Listed below are the band gaps of 8 crystals of space group R-3m, as calculated with PBEsol in Quantum ESPRESSO. For the crystal structures, a prior relaxation with PBE was used. Of the listed quantities, only the mean atomic mass is not a calculated result, since the formula fixes it.

| crystal | mean atomic mass (u) | band gap (eV) |
|---|---|---|
| K3Au3Sb2 | 118.97 | 1.1 |
| MgSnSe2 | 75.24 | 0.4 |
| Y3InN4 | 54.70 | 0.9 |
| Y3GaN4 | 49.06 | 0.7 |
| Y3AlN4 | 43.72 | 0.3 |
| YSc2GaN4 | 38.07 | 0.4 |
| ZrTi3N4 | 36.36 | 0.0 |
| SiC | 20.05 | 0.3 |

Crystals with a higher mean atomic mass mostly have a larger band gap as well, though the rule does not hold for every pair. For MgSnSe2 and Y3GaN4 the tendency is reversed: mean atomic mass 75.24 u against 49.06 u, band gap 0.4 eV against 0.7 eV, so MgSnSe2 has the higher mean atomic mass but the smaller band gap. Of all entries, K3Au3Sb2 has the largest band gap (1.1 eV) and ZrTi3N4 the smallest (0.0 eV). A single element is replaced by the next heavier one from the same group in this series, and the band gap grows each time: Y3AlN4 0.3 eV, Y3GaN4 0.7 eV, Y3InN4 0.9 eV.